Formation energy and band gap of crystals that contain magnesium, as calculated

Each row is one of 13 crystals that contain magnesium, and the columns give the formation energy and band gap. The numbers are calculated, using PBEsol as implemented in Quantum ESPRESSO.

```
crystal     structure  formation energy (eV/atom)  band gap (eV)
Mg3Ru2         P4_132                      −0.083            0.0
MgMnTe2          P3m1                      −0.347            0.2
MgZnCd4Te6         Cm                      −0.442            0.9
MgZn2CdSe4         Pm                      −0.752            1.1
Mg2Sn2SeS3         Cm                      −0.881            0.7
Mg5Zn2Se7        Immm                      −1.004            0.2
Mg4CdSe2S3        R3m                      −1.173            2.1
Mg3H2Cl4       I4/mmm                      −1.213            3.7
SrMgTe2          R-3m                      −1.249            1.6
MgZnO2           Amm2                      −2.080            1.8
BaSrMgO3         Imm2                      −2.532            1.5
MgO               R3m                      −2.662            3.4
Ca3MgOF6       Pmn2_1                      −3.645            4.8
```

The formation energy is highest for Mg3Ru2 (−0.083 eV/atom) and lowest for Ca3MgOF6 (−3.645 eV/atom). The band gap and the formation energy mostly pull in opposite directions here. Where the band gap is larger, the formation energy is usually lower. One pair that breaks the pattern is Mg4CdSe2S3 and BaSrMgO3. The band gap of Mg4CdSe2S3 is 2.1 eV and that of BaSrMgO3 is 1.5 eV, yet the formation energy of Mg4CdSe2S3, −1.173 eV/atom, is higher than the −2.532 eV/atom of BaSrMgO3. A quick split helps here: the 4 crystals that contain oxygen come to −2.730 eV/atom in mean formation energy, the others to −0.794 eV/atom.

Keep in mind that a calculation of this kind cannot show whether each of these crystals can actually be made. Some of them exist only on paper.